Results for crystals of space group C2: band gaps

The table gives band gaps of 9 crystals of space group C2. These are calculated values, obtained with r2SCAN in VASP 6.6.1. The input structures had already been relaxed using LDA. Mean atomic mass comes from the chemical formula, not from the calculations.

| crystal | band gap (eV) | mean atomic mass (u) |
|---|---|---|
| Tl2Cu2Se3S | 0.0 | 100.6 |
| Al3Hg5 | 0.0 | 135.5 |
| ScSbTe3 | 0.4 | 109.9 |
| V2CdHgO7 | 2.4 | 47.9 |
| LaYTaNbO8 | 4.3 | 52.5 |
| SiGeO4 | 5.0 | 27.5 |
| Si2GeO6 | 5.6 | 25.0 |
| Si3GeO8 | 5.7 | 23.7 |
| Si2CO6 | 7.2 | 18.2 |

The 6 crystals that contain oxygen have a mean band gap of 5.0 eV. The others average 0.1 eV. Crystals with a higher mean atomic mass mostly have a smaller band gap. The trend fails for ScSbTe3 and Tl2Cu2Se3S. Of the two, ScSbTe3 has the higher mean atomic mass, at 109.9 u against 100.6 u. Yet its band gap of 0.4 eV is larger than the 0.0 eV of Tl2Cu2Se3S.